Crystals of space group Pbca: density, lattice parameter b and lattice parameter a

9 crystals of space group Pbca listed. Their density, lattice parameter b and lattice parameter a were calculated with PET-OMat-S, run in UPET.

| crystal | density (g/cm³) | b (Å) | a (Å) |
|---|---|---|---|
| SiO2 | 4.0 | 8.3666 | 4.7252 |
| ZnSn | 6.4 | 8.4272 | 4.8134 |
| TiO2 | 4.0 | 9.2724 | 5.1697 |
| HfO2 | 8.8 | 9.8720 | 5.5550 |
| ZnAs | 5.8 | 7.3563 | 5.7058 |
| ZnSb | 6.2 | 7.8462 | 6.2727 |
| MgSb | 4.2 | 8.5273 | 6.2752 |
| ZnBi | 8.1 | 8.1656 | 6.4950 |
| CdSb | 6.4 | 8.4179 | 6.5812 |

Sorting by lattice parameter a says little about lattice parameter b here.